### Computed values of ionisation energy and mean nearest-neighbour distance for sheets that contain sulfur

The 6 sheets that contain sulfur in the table below are compared by their ionisation energy and mean nearest-neighbour distance, which were computed with SIESTA at the WC level.

```
crystal,ionisation energy (eV),mean nearest-neighbour distance (Å)
ZrSn3S8,6.617,2.5809
InS,6.335,2.5398
TiSn2S6,6.323,2.5089
ZrS2,6.306,2.5550
TaNbWS6,5.819,2.4386
NbReWS6,5.754,2.4059
```

There is a tendency in the table for a larger mean nearest-neighbour distance to go together with a higher ionisation energy, even if not every crystal fits it. One exception can be seen when comparing ZrS2 with InS. Although ZrS2 has the larger mean nearest-neighbour distance (2.5550 Å against 2.5398 Å), its ionisation energy of 6.306 eV is lower than that of InS, which is 6.335 eV.